This table collects calculated Poisson's ratio and elastic constant C13 for 11 crystals that contain arsenic, obtained with PBE in GPAW 26.7.0. The mean atomic mass is not a calculated result but follows from the formula.

| crystal | structure | Poisson's ratio | C13 (GPa) | mean atomic mass (u) |
|---|---|---|---|---|
| YAsO4 | I4_1/amd | 0.308 | 87 | 38 |
| K3As | P6_3/mmc | 0.298 | 5 | 48 |
| Al2InAs2N | I-4m2 | 0.303 | 60 | 55 |
| K6BiAs | P4/mmm | 0.283 | 11 | 65 |
| Ga3As2P | P3m1 | 0.239 | 32 | 65 |
| Al2InAs3 | P3m1 | 0.263 | 31 | 66 |
| MoSiAs | P4/nmm | 0.278 | 108 | 66 |
| BeSnAs2 | R3m | 0.234 | 28 | 69 |
| AlInAs2 | P3m1 | 0.272 | 29 | 73 |
| Sr4As2O | I4/mmm | 0.220 | 24 | 74 |
| AlIn2SbAs2 | I-4m2 | 0.279 | 38 | 88 |

The highest Poisson's ratio in the table belongs to YAsO4 (0.308), the lowest to Sr4As2O (0.220). The mean atomic mass generally runs against the Poisson's ratio: a higher Poisson's ratio mostly comes with a lower mean atomic mass. AlIn2SbAs2 has a higher Poisson's ratio than Ga3As2P (0.279 against 0.239), yet its mean atomic mass is higher: 88 u against 65 u.